Calculated maximum atomic spin moment and gap between filled and empty levels of phosphorus-doped crystals

The following table covers 11 phosphorus-doped crystals. Their maximum atomic spin moment and gap between filled and empty levels are not measured values but results of PBE calculations that I carried out with VASP 6.6.1.

| crystal | crystal structure | defect | max. spin moment of an atom (μB) | gap between filled and empty levels (eV) |
|---|---|---|---|---|
| In2CdS4 | spinel | P-doped, cell of 28 atoms | 0.231 | 0.00 |
| HfTiSi2O8 | I-4m2 | P-doped, cell of 36 atoms | 0.346 | 0.54 |
| Rb2NiTe2 | Immm | P-doped, cell of 35 atoms | 0.269 | 0.26 |
| HfO2 | P2_1/c | P-doped, cell of 24 atoms | 0.310 | 0.72 |
| MgO | I4/mmm | P-doped, +0.8% biaxial strain in the (001) plane, cell of 54 atoms | 0.297 | 0.00 |
| BaTiH2Se2 | Pmm2 | P-doped, cell of 24 atoms | 0.266 | 0.00 |
| Li2S | Immm | P-doped, +3.6% biaxial strain in the (110) plane, cell of 48 atoms | 0.295 | 0.35 |
| LaYTa2O8 | P2 | P-doped, cell of 24 atoms | 0.314 | 0.34 |
| SnSe2 | I-42d | P-doped, cell of 30 atoms | 0.341 | 0.49 |
| Al2S3 | P6_1 | P-doped, cell of 30 atoms | 0.298 | 0.74 |
| Rb2PdC2 | P-3m1 | P-doped, −0.75% biaxial strain in the (0001) plane, cell of 30 atoms | 0.122 | 0.00 |

At 0.346 μB, the maximum atomic spin moment of P-doped HfTiSi2O8 is the largest in the set. The smallest maximum atomic spin moment belongs to P-doped Rb2PdC2, with 0.122 μB. A larger gap between filled and empty levels usually goes together with a larger maximum atomic spin moment in this table. Compared with P-doped SnSe2, P-doped Al2S3 has a larger gap between filled and empty levels, 0.74 eV against 0.49 eV. Its maximum atomic spin moment, however, is smaller: 0.298 μB for P-doped Al2S3 and 0.341 μB for P-doped SnSe2.